The table lists the volume per atom and formation energy of 13 crystals of space group Cm, calculated with PBEsol in GPAW.

| crystal | volume per atom (Å³) | formation energy (eV/atom) |
|---|---|---|
| Al4Sb2AsP | 25.24 | -0.2807 |
| Cu2GeSe3 | 21.50 | -0.1787 |
| Ge2BiSbS5 | 23.05 | -0.2862 |
| SiGe2Sn3 | 27.84 | 0.0728 |
| Mo3Si3C5 | 10.19 | 0.3546 |
| Ge2BiSbSe5 | 25.72 | -0.2442 |
| Mg2Sn2Te3Se3 | 26.81 | -0.4773 |
| ScTaNbAlO8 | 12.71 | -3.0362 |
| Ge4Se3S5 | 20.21 | -0.2278 |
| Ge3SnS4 | 20.26 | -0.3351 |
| Ta2AsP | 16.29 | -0.8142 |
| Ga4SbAs3 | 24.37 | -0.2308 |
| Al2SiGeO7 | 10.60 | -2.5564 |

- In these crystals, the volume per atom and the formation energy do not appear to be related in any clear way.
- The volume per atom is largest for SiGe2Sn3, with 27.84 Å³, and smallest for Mo3Si3C5, with 10.19 Å³.
- Of the entries, 4 contain antimony. Their volume per atom averages 24.59 Å³, against 18.49 Å³ for the others.